# Crystals that contain zinc: minimum optical phonon frequency, band gap, mean nearest-neighbour distance and electronic permittivity

For 10 crystals that contain zinc, minimum optical phonon frequency, band gap, mean nearest-neighbour distance and electronic permittivity were calculated with r2SCAN in the unnamed plane-wave code, and the table gives the results.

| crystal | min. optical phonon at Γ (cm⁻¹) | band gap (eV) | mean nearest-neighbour distance (Å) | electronic relative permittivity |
|---|---|---|---|---|
| TiZnF6 (R-3) | 102 | 4.6 | 1.89 | 2.543 |
| Mg3ZnO4 (Pm-3m) | 191 | 3.0 | 2.11 | 3.434 |
| Zn4SeS3 (P-43m) | 84 | 2.4 | 2.35 | 5.667 |
| ZnSnO3 (R-3) | 118 | 2.2 | 2.03 | 4.254 |
| MgZn4O5 (C2/m) | 127 | 2.1 | 2.12 | 4.343 |
| Zn3CdSeS3 (Cm) | 52 | 2.1 | 2.37 | 5.628 |
| Zn8Se3S5 (P3m1) | 29 | 2.0 | 2.36 | 5.780 |
| ZnIn2SnO6 (R3) | 113 | 1.9 | 2.05 | 4.367 |
| ZnTe (P6_3mc) | 27 | 1.8 | 2.65 | 7.782 |
| K4ZnP2 (R-3m) | 54 | 1.3 | 2.83 | 4.238 |

Where the minimum optical phonon frequency is higher, the electronic permittivity is mostly lower. The tendency fails for MgZn4O5 and TiZnF6: minimum optical phonon frequency 127 cm⁻¹ against 102 cm⁻¹, electronic permittivity 4.343 against 2.543. The crystal with the higher minimum optical phonon frequency, MgZn4O5, has the higher electronic permittivity. Electronic permittivity values of 4.367 for ZnIn2SnO6 and 4.238 for K4ZnP2 give another exception: the electronic permittivity of ZnIn2SnO6 is higher, although its minimum optical phonon frequency is higher (113 cm⁻¹ against 54 cm⁻¹). The electronic permittivity is highest for ZnTe and lowest for TiZnF6. Averaged over the 3 crystals that contain sulfur, the electronic permittivity is 5.692, against 4.423 for the rest.